We used CP2K 2026.2 with PBEsol to calculate the density and mean nearest-neighbour distance of 8 crystals that contain silicon. The table shows what came out. The mean atomic mass column is simply worked out from each formula.

```
crystal,density (g/cm³),mean atomic mass (u),mean nearest-neighbour distance (Å)
NiPtSiGe (Pm),10.36,88.62,2.37
Ti3Pt3SiGe2 (I-4m2),9.66,100.24,2.55
Ni3Si (Cu3Au type),8.16,51.04,2.45
Hf2SiGeTe8 (Pmmm),6.65,123.21,2.78
SiGeO4 (I-4m2),4.69,27.45,1.80
Si3GeSn2 (Imm2),4.28,65.72,2.49
Si3Ge5 (Cm),4.17,55.93,2.42
SiGe (Pm),3.82,50.36,2.40
```

- The mean nearest-neighbour distance ranges from 1.80 Å for SiGeO4 up to 2.78 Å for Hf2SiGeTe8.
- In general, the mean nearest-neighbour distance and the mean atomic mass go up together, although not in every case.
- This does not hold for Ni3Si and NiPtSiGe, though: the mean nearest-neighbour distance of Ni3Si is larger (2.45 Å compared with 2.37 Å), yet its mean atomic mass is lower than that of NiPtSiGe (51.04 u compared with 88.62 u).